Calculated minimum direct gaps: crystals that contain aluminium

For 14 crystals that contain aluminium, we calculated the minimum direct gaps with rSCAN, using VASP. The results are collected in the table. The structures used here come from an earlier relaxation with PBEsol, not with the method of the present calculations. Keep in mind that the mean atomic mass is given by the formula. It is not an output of the calculations.

| crystal | structure | minimum direct gap (eV) | mean atomic mass (u) |
|---|---|---|---|
| AlSb | Pa-3 | 0.30 | 74.4 |
| Al2In2Sb3P | Pmm2 | 0.75 | 85.0 |
| GaAlSb2 | P-4m2 | 0.89 | 85.1 |
| AlGa3P4 | P3m1 | 1.89 | 45.0 |
| Al2Ga3P5 | Imm2 | 2.01 | 41.8 |
| Sc2AlBiO6 | P-6m2 | 2.30 | 42.2 |
| ZrAl2PbO6 | R32 | 3.08 | 44.8 |
| AlCuCl4 | P-42c | 3.24 | 38.7 |
| ScAlGaInO6 | R3 | 3.77 | 35.2 |
| LaAlO3 | cubic perovskite | 4.15 | 42.8 |
| AlN | wurtzite | 4.79 | 20.5 |
| YScAl2O6 | P-3m1 | 4.97 | 28.4 |
| LuScAl2O6 | P-3m1 | 5.04 | 37.0 |
| Al2O3 | R-3c | 7.00 | 20.4 |

Of all crystals in the table, Al2O3 has the largest minimum direct gap (7.00 eV), and AlSb has the smallest minimum direct gap (0.30 eV). If you compare the minimum direct gap and the mean atomic mass column, you will see that a larger minimum direct gap mostly goes with a lower mean atomic mass. GaAlSb2 and AlSb go against this tendency. The minimum direct gap is 0.89 eV for GaAlSb2 and 0.30 eV for AlSb, so it is larger for GaAlSb2, but the mean atomic mass of GaAlSb2 is higher: 85.1 u compared with 74.4 u. The 3 crystals that contain antimony have a mean minimum direct gap of 0.65 eV, the others one of 3.84 eV.